This entry holds the defect formation energy and gap between filled and empty levels of 11 oxygen interstitials, as calculated with PBE in VASP.

| crystal | crystal structure | defect | defect formation energy (eV) | gap between filled and empty levels (eV) |
|---|---|---|---|---|
| Al4SiO8 | C2/m | O interstitial, cell of 27 atoms | 2.25 | 3.94 |
| YTaO4 | P2/c | O interstitial, cell of 25 atoms | 1.35 | 3.86 |
| Mg3ZnO4 | R-3m | O interstitial, cell of 33 atoms | 2.38 | 2.94 |
| Ba2HfTiO6 | Amm2 | O interstitial, cell of 31 atoms | 1.20 | 2.40 |
| B6P | R-3m | O interstitial, cell of 29 atoms | -0.59 | 2.25 |
| Ga2O3 | C2/m | O interstitial, cell of 31 atoms | 5.29 | 1.74 |
| Al5As3P2 | R3m | O interstitial, cell of 41 atoms | -1.97 | 1.28 |
| Mg2Cd2TeSe3 | Pmm2 | O interstitial, cell of 33 atoms | -1.18 | 1.05 |
| SnPb4Se3S2 | R-3m | O interstitial, cell of 31 atoms | -0.41 | 0.20 |
| Li4VSbO6 | C2 | O interstitial, cell of 37 atoms | 1.75 | 0.15 |
| ZnCoO3 | R-3 | O interstitial, cell of 41 atoms | 2.00 | 0.00 |

Knowing the defect formation energy of a crystal here says little about its gap between filled and empty levels. The gap between filled and empty levels is largest for the O interstitial in Al4SiO8, with 3.94 eV, and smallest for the O interstitial in ZnCoO3, with 0.00 eV.